**Calculated density, volume per atom and band gap of crystals of space group I-4**

This table collects 16 crystals of space group I-4 together with their density, volume per atom and band gap. The values come from calculations with PBEsol, run in GPAW.

```
crystal      density (g/cm³)  volume per atom (Å³)  band gap (eV)
ZrHfTiSiO8              6.44                  10.2            3.2
ZrHfTiSiSe8             6.17                  21.9            0.2
Cu2GePbSe4              6.05                  24.8            0.0
NiCu2SnSe4              5.97                  21.6            0.0
TlAgSn2P4               5.62                  24.9            0.0
Zn2AlCuTe4              5.56                  27.3            1.1
AlGaIn2Sb4              5.38                  31.4            0.2
AlGaIn2As4              5.13                  25.3            0.4
ZnSi2GeN4               4.63                  11.2            0.0
ZrHfTiSiS8              4.44                  18.8            0.5
Ga4SiGeS2               4.19                  22.0            1.0
NaAl2AgSe4              4.13                  25.1            1.6
ZnBeGaCuS4              3.97                  17.5            1.9
SnSiO4                  3.28                  17.8            3.3
CdCuCl4                 3.26                  27.0            0.5
V2AsPO8                 2.64                  17.6            0.7
```

The largest volume per atom belongs to AlGaIn2Sb4 (31.4 Å³), and the smallest to ZrHfTiSiO8 (10.2 Å³). In this table, the band gap and the volume per atom are not related in any clear way.